## Computed distance to the site's neighbours and density of states near the Fermi level for point defects in crystals that contain nitrogen

Below are 15 point defects in crystals that contain nitrogen with their distance to the site's neighbours and density of states near the Fermi level. All values were calculated with PBE using the unnamed plane-wave code.

| crystal | crystal structure | defect | mean distance to neighbours (Å) | DOS within 0.4 eV of the Fermi level (states/eV per atom) |
|---|---|---|---|---|
| In8AsN7 | Cm | 6.25% Zn | 2.279 | 0.06 |
| Al2PN | C222 | Se-doped, +0.8% biaxial strain in the (110) plane, cell of 32 atoms | 2.435 | 0.06 |
| AlGa2PN2 | P3m1 | 6.25% Ge | 2.006 | 0.08 |
| AlGaAsN | P3m1 | Sn-doped, cell of 36 atoms | 2.532 | 0.16 |
| In2AsN | R3m | 7.14% Cd, −2% biaxial strain in the (0001) plane | 2.396 | 0.19 |
| Hf3CN2 | C2/c | F-doped, cell of 36 atoms | 2.469 | 0.26 |
| Ta2Nb3N5 | P-6m2 | 20% O | 2.302 | 0.28 |
| ZrHfN2 | C2/m | 25% C | 2.285 | 0.28 |
| Zr7HfN8 | C2/m | 12.5% C | 2.285 | 0.31 |
| Ti5C2N3 | C2/m | 16.7% B | 2.179 | 0.31 |
| ZrHfCrN3 | P3m1 | V-doped, cell of 36 atoms | 2.163 | 0.32 |
| Ti3CN2 | P-3m1 | 5.56% B | 2.160 | 0.35 |
| TaWN2 | Pmm2 | Ru-doped, cell of 24 atoms | 2.350 | 0.38 |
| Ti3Cr2N5 | R-3m | 6.67% C | 2.104 | 0.45 |
| Sc3InN | Pm-3m | 12.5% Pb | 3.181 | 0.49 |

There is no clear connection between the density of states near the Fermi level and the distance to the site's neighbours for these crystals. The mean density of states near the Fermi level is 0.10 states/eV per atom across the 3 crystals that contain aluminium, compared with 0.31 states/eV per atom across the others.